## Table of work function and mean nearest-neighbour distance for single layers

The table lists work function and mean nearest-neighbour distance for 12 single layers, calculated with PBE in CP2K.

| crystal | work function (eV) | mean nearest-neighbour distance (Å) |
|---|---|---|
| LaI2 | 3.978 | 3.3988 |
| SnTe5 | 4.095 | 2.9724 |
| HfTeSe | 4.809 | 2.7570 |
| SbI2 | 4.917 | 3.3693 |
| NbWTe3Se | 4.961 | 2.6847 |
| Hf3TaSe8 | 5.059 | 2.6466 |
| MoSe2 | 5.064 | 2.5531 |
| NbRuS4 | 5.096 | 2.4064 |
| TaWSe4 | 5.290 | 2.5685 |
| Ti2Se3S | 5.504 | 2.5061 |
| Nb2PdS6 | 5.703 | 2.4244 |
| NbVO4 | 7.491 | 1.9672 |

The largest mean nearest-neighbour distance belongs to LaI2 (3.3988 Å), the smallest to NbVO4 (1.9672 Å). Where the mean nearest-neighbour distance is larger, the work function is usually smaller. This does not hold for Ti2Se3S and NbRuS4. Although Ti2Se3S has the larger mean nearest-neighbour distance (2.5061 Å against 2.4064 Å), its work function of 5.504 eV is larger than the 5.096 eV of NbRuS4.